**Point defects in crystals that contain lithium: distance to the site's neighbours, maximum gap near the Fermi level and maximum atomic spin moment**

This entry records calculated distance to the site's neighbours, maximum gap near the Fermi level and maximum atomic spin moment for 7 point defects in crystals that contain lithium. All values were obtained with r2SCAN as implemented in VASP.

| crystal | crystal structure | defect | mean distance to neighbours (Å) | max. gap near the Fermi level (eV) | max. spin moment of an atom (μB) |
|---|---|---|---|---|---|
| Li3TaO4 | I-43m | Mg-doped, cell of 32 atoms | 2.093 | 4.1 | 0.3 |
| Li3PO4 | Pmn2_1 | 8.33% Mn | 2.127 | 2.3 | 3.9 |
| Li3NbS4 | P-43m | 12.5% As | 2.702 | 1.9 | 0.3 |
| LiCrO2 | R-3m | N-doped, cell of 28 atoms | 2.086 | 1.3 | 2.9 |
| LiVPO5 | Pnma | Zn-doped, cell of 32 atoms | 2.098 | 1.3 | 1.3 |
| Li3BN2 | P4_2/mnm | Si-doped, cell of 24 atoms | 1.629 | 0.8 | 0.1 |
| LiH | rock salt | 6.25% Ni | 1.801 | 0.6 | 0.8 |

The maximum gap near the Fermi level ranges from 0.6 eV for LiH with 6.25% Ni to 4.1 eV for Mg-doped Li3TaO4. Crystals with a larger maximum gap near the Fermi level tend to have a larger distance to the site's neighbours as well.

Mg-doped Li3TaO4 and Li3NbS4 with 12.5% As run against this tendency. Mg-doped Li3TaO4 has the larger maximum gap near the Fermi level of the two (4.1 eV against 1.9 eV), yet its distance to the site's neighbours is smaller (2.093 Å against 2.702 Å). Averaged over the 4 crystals that contain oxygen, the maximum gap near the Fermi level is 2.2 eV. For the others the average is 1.1 eV.